The table below lists the minimum direct gap and effective electron mass of 8 crystals of three elements, as calculated with LDA in CP2K 2026.2. The crystal structures had been relaxed beforehand with another method, PBEsol. The mean atomic mass follows from the formula of each crystal and is not among the calculated results.

```
crystal	structure	minimum direct gap (eV)	electron mass (mₑ)	mean atomic mass (u)
Na2SeO3	P321	4.2	1.148	28.82
SiSnC2	P3m1	2.5	0.381	42.70
LaScO3	R32	3.9	0.841	46.37
La3AlO6	R32	3.5	0.498	53.97
MgIn2S4	spinel	1.6	0.150	54.60
ScBiO3	Cc	2.6	0.503	60.39
Cs2SnCl6	Fm-3m	2.4	0.513	66.36
TiCoSb	half-Heusler	1.8	2.120	76.19
```

On the whole, the minimum direct gap is smaller where the mean atomic mass is higher, though the tendency is not without exceptions. An exception is La3AlO6: its mean atomic mass is higher than that of SiSnC2 (53.97 u against 42.70 u), yet its minimum direct gap is larger (3.5 eV against 2.5 eV).